**Table of volume per atom, formation energy and lattice parameter b for crystals of space group Pm that contain sulfur**

For 19 crystals of space group Pm that contain sulfur, the volume per atom, formation energy and lattice parameter b given below were calculated with PBE+D3(BJ) using VASP 6.6.1.

| crystal | volume per atom (Å³) | formation energy (eV/atom) | b (Å) |
|---|---|---|---|
| Ge4Se7S | 21.9 | -0.1699 | 3.579 |
| ReW3Te4S4 | 21.3 | -0.3230 | 3.321 |
| WTeS | 21.3 | -0.3650 | 3.309 |
| W3MoTe4S4 | 21.3 | -0.3905 | 3.314 |
| ReMoTe2S2 | 20.8 | -0.3949 | 3.242 |
| GaIn3Se3S | 27.3 | -0.5107 | 3.932 |
| In2SeS | 27.8 | -0.5274 | 3.959 |
| VPtSe2S2 | 18.7 | -0.5473 | 3.500 |
| W4Te3S5 | 20.0 | -0.5592 | 3.279 |
| HfPt3Se7S | 21.1 | -0.5747 | 3.705 |
| TiSnTe2S2 | 25.2 | -0.6401 | 3.610 |
| VW3Se6S2 | 19.0 | -0.6696 | 3.247 |
| TiSnSe2S2 | 22.3 | -0.7833 | 3.535 |
| Nb3SnSe2S6 | 20.4 | -0.8095 | 3.418 |
| WMo3Se4S4 | 18.6 | -0.8218 | 3.213 |
| VWMo2S8 | 17.1 | -0.8273 | 3.159 |
| Mo2SeS3 | 17.9 | -0.9226 | 3.185 |
| Hf4Te2Se3S3 | 24.9 | -1.3214 | 3.698 |
| ZrHfSe3S | 23.7 | -1.4215 | 3.704 |

The formation energy is highest for Ge4Se7S, with -0.1699 eV/atom, and lowest for ZrHfSe3S, with -1.4215 eV/atom. In these crystals, the volume per atom and the formation energy do not appear to be related in any clear way. TiSnTe2S2 and Hf4Te2Se3S3 have nearly the same volume per atom (25.2 Å³ and 24.9 Å³) but clearly different values of the formation energy, at -0.6401 eV/atom and -1.3214 eV/atom. Averaged over the 3 crystals that contain hafnium, the formation energy is -1.1059 eV/atom, compared with -0.5789 eV/atom for the remaining entries.